We begin with a table of 11 crystals that contain nitrogen and their band gap, effective electron mass and effective hole mass. The values come from calculations with r2SCAN, carried out in the unnamed plane-wave code. The crystal structures were relaxed beforehand with PBEsol, a different method from the one used for these values. The mean atomic mass follows from the formula alone, so it is not among the calculated results. Not every crystal in this list has necessarily been made, and calculations like these cannot show whether it can be. Some exist only on paper.

| crystal | band gap (eV) | electron mass (mₑ) | mean atomic mass (u) | hole mass (mₑ) |
|---|---|---|---|---|
| AlGa2BN4 (P3m1) | 3.35 | 0.31 | 29.16 | 0.623 |
| ZrHf2N4 (R3m) | 1.13 | 0.29 | 72.03 | 0.635 |
| SiGe4SnN8 (R3m) | 2.03 | 0.42 | 39.24 | 0.735 |
| MgGeN2 (R-3m) | 3.01 | 0.41 | 31.24 | 0.683 |
| GaInC3N6 (R3c) | 2.48 | 0.88 | 27.69 | 1.926 |
| Mg4Si2GeSnN8 (P1) | 3.23 | 0.31 | 28.55 | 1.718 |
| AlGa4N5 (R3m) | 2.52 | 0.20 | 37.59 | 0.476 |
| Mg3ZnSi4N8 (P1) | 4.30 | 0.36 | 22.67 | 1.223 |
| Sc3GaIn2N6 (P3m1) | 1.26 | 0.28 | 43.19 | 0.624 |
| Si3N4 (P31c) | 5.31 | 0.68 | 20.04 | 1.390 |
| ZrHf2Si3N8 (P1) | 3.10 | 1.04 | 46.04 | 1.615 |

Of all the crystals listed, ZrHf2Si3N8 has the largest effective electron mass, at 1.04 mₑ. The smallest effective electron mass belongs to AlGa4N5, at 0.20 mₑ. There is a tendency in the table for the effective hole mass to be larger where the effective electron mass is larger. An exception is SiGe4SnN8. Its effective electron mass (0.42 mₑ) is larger than that of Mg4Si2GeSnN8 (0.31 mₑ), while its effective hole mass (0.735 mₑ) is smaller than that of Mg4Si2GeSnN8 (1.718 mₑ).